**Calculated volume per atom and formation energy of crystals that contain silicon**

Using the unnamed code at the r2SCAN level, we obtain the volume per atom and formation energy of 12 crystals that contain silicon, listed in the table. We take the mean atomic mass directly from the formula, not from the calculations. These calculations do not show whether all of these crystals can be made, and some of them exist only on paper.

\begin{tabular}{lrrrr}
\hline
crystal & structure & volume per atom (Å³) & formation energy (eV/atom) & mean atomic mass (u) \\
\hline
Y2Si2O7 & P2\_1/m & 12.9 & -3.507 & 31.45 \\
Hf6Co3NiSi6 & Cm & 15.0 & -0.838 & 92.18 \\
ZrSiGeN4 & Cm & 11.1 & -0.718 & 35.42 \\
Ti3Mo3Si4 & Amm2 & 14.6 & -0.630 & 54.38 \\
ZrTi2VSi4 & Pmmm & 14.9 & -0.441 & 43.78 \\
Co2NiSi6 & I4/mmm & 12.6 & -0.429 & 38.34 \\
TiVSi2Ge2 & F222 & 14.1 & -0.337 & 50.04 \\
Cd2SiGeP4 & I-4 & 21.8 & -0.231 & 56.18 \\
NiSiGe & P4/nmm & 14.1 & -0.213 & 53.14 \\
AuSi2P3 & Imm2 & 19.1 & -0.177 & 57.68 \\
Si5Ge5Pb2 & P3m1 & 24.2 & 0.183 & 76.50 \\
Cd2Si & antifluorite & 22.1 & 0.207 & 84.30 \\
\hline
\end{tabular}

Sorting by mean atomic mass, we find that the volume per atom mostly rises along with it. Hf6Co3NiSi6 departs from this tendency. Its mean atomic mass is higher than that of Cd2SiGeP4 (92.18 u against 56.18 u), but its volume per atom is smaller (15.0 Å³ against 21.8 Å³). Si5Ge5Pb2 gives the largest volume per atom, 24.2 Å³. At the other end, ZrSiGeN4 gives 11.1 Å³.